We ran PBE calculations in Quantum ESPRESSO for 8 point defects in crystals that contain selenium, and the table gives their gap between filled and empty levels and defect formation energy.

| crystal | crystal structure | defect | gap between filled and empty levels (eV) | defect formation energy (eV) |
|---|---|---|---|---|
| ZnCd3SeS3 | P3m1 | S vacancy (site 2 of 3), cell of 31 atoms | 1.452 | 2.6 |
| Cs5AgSe3 | P-62m | Se vacancy, cell of 26 atoms | 1.254 | 2.5 |
| LiPSe2 | Cc | Se vacancy (2-fold site), +2.4% biaxial strain in the (100) plane, cell of 31 atoms | 0.952 | 1.0 |
| TeSe2 | P4_32_12 | Te vacancy, cell of 23 atoms | 0.574 | 0.6 |
| Pb2SeS | R-3m | Se-on-Pb antisite, cell of 28 atoms | 0.504 | 2.3 |
| SnPb2SeS2 | P3m1 | Pb vacancy (next to 3 S and 3 Se), cell of 23 atoms | 0.385 | 1.2 |
| Zn2SeS | P-4m2 | Zn interstitial, cell of 33 atoms | 0.000 | 3.1 |
| Ge7Te4SeS2 | Cm | Ge vacancy (site 3 of 7), cell of 41 atoms | 0.000 | 0.7 |

Knowing the defect formation energy of a crystal in this table tells little about its gap between filled and empty levels. The 5 crystals that contain sulfur have a mean gap between filled and empty levels of 0.468 eV. The others average 0.927 eV. Here the defects carry no charge, and their energies refer to exchange of atoms with the pure elements.